The data set covers 7 films with (11-20) faces. For each crystal it gives net spin moment per atom and surface energy, calculated with PBEsol using GPAW.

| crystal | crystal structure | film | net moment per atom (μB) | surface energy (J/m²) |
|---|---|---|---|---|
| CaMn2Sb2(11-20) | P-3m1 | 6.3 Å | 1.199 | 0.66 |
| CrCuS2(11-20) | R3m | 6.9 Å | 0.750 | 0.76 |
| MnZnO2(11-20) | P-6m2 | 3.6 Å | 1.230 | 0.86 |
| SrMn2As2(11-20) | P-3m1 | 7.9 Å | 1.088 | 0.92 |
| TiCrSb2(11-20) | P-3m1 | 6.1 Å | 0.757 | 1.44 |
| AlCoNi(11-20) | P3m1 | 3.9 Å | 0.473 | 2.15 |
| NiCu(11-20) | R-3m | 4.9 Å | 0.187 | 2.40 |

Where the net spin moment per atom is larger, the surface energy is usually lower. Compare SrMn2As2(11-20) with CrCuS2(11-20). The net spin moment per atom of SrMn2As2(11-20), 1.088 μB, is larger than the 0.750 μB of CrCuS2(11-20). The surface energy of SrMn2As2(11-20), 0.92 J/m², is higher than the 0.76 J/m² of CrCuS2(11-20). This goes against the tendency. The surface energy ranges from 0.66 J/m² for CaMn2Sb2(11-20) to 2.40 J/m² for NiCu(11-20). For the 3 crystals that contain manganese, the surface energy averages 0.81 J/m². For all others it averages 1.69 J/m².